# Niobium-doped crystals that contain oxygen: change in volume per atom, substitution energy, distance to the site's neighbours and maximum gap near the Fermi level

The table lists the change in volume per atom, substitution energy, distance to the site's neighbours and maximum gap near the Fermi level of 9 niobium-doped crystals that contain oxygen. All values were calculated with PBE in the unnamed code.

| crystal | crystal structure | defect | change in volume (%) | substitution energy (eV) | mean distance to neighbours (Å) | max. gap near the Fermi level (eV) |
|---|---|---|---|---|---|---|
| WMoO6 | P4mm | Nb-doped, cell of 32 atoms | 1.029 | −0.8 | 1.938 | 0.572 |
| GeO2 | C2/m | Nb-doped, cell of 36 atoms | 3.636 | −3.0 | 1.943 | 1.489 |
| Ba4Ti2PtO10 | Cmce | Nb-doped, cell of 34 atoms | 2.012 | 1.5 | 1.998 | 1.146 |
| Si3GeO8 | Cmmm | Nb-doped, cell of 48 atoms | 1.790 | −1.1 | 1.999 | 2.178 |
| Zr3HfO8 | Pmm2 | Nb-doped, cell of 48 atoms | −0.206 | 3.3 | 2.004 | 3.427 |
| ZrHf3O8 | Amm2 | Nb-doped, cell of 24 atoms | −0.624 | 3.4 | 2.010 | 3.305 |
| ZrHfTi2O8 | Pmm2 | Nb-doped, cell of 24 atoms | 1.612 | 1.3 | 2.015 | 2.275 |
| HfTiO4 | Cm | Nb-doped, cell of 48 atoms | 0.917 | 1.4 | 2.042 | 3.024 |
| SnSiO4 | Cmmm | Nb-doped, cell of 24 atoms | −0.191 | −2.4 | 2.043 | 2.021 |

Nb-doped GeO2 has the largest change in volume per atom in the table, 3.636 %. The smallest change in volume per atom belongs to Nb-doped ZrHf3O8, with −0.624 %. As a rule, the maximum gap near the Fermi level is smaller in the crystals whose change in volume per atom is larger. The rule is not strict. Nb-doped GeO2 has a larger change in volume per atom than Nb-doped WMoO6 (3.636 % against 1.029 %). Yet its maximum gap near the Fermi level is larger: 1.489 eV against 0.572 eV. The mean change in volume per atom is 0.261 % for the 3 crystals that contain zirconium. For the others it is 1.532 %. All defects here are neutral, and the energies refer to exchange of atoms with the pure elements.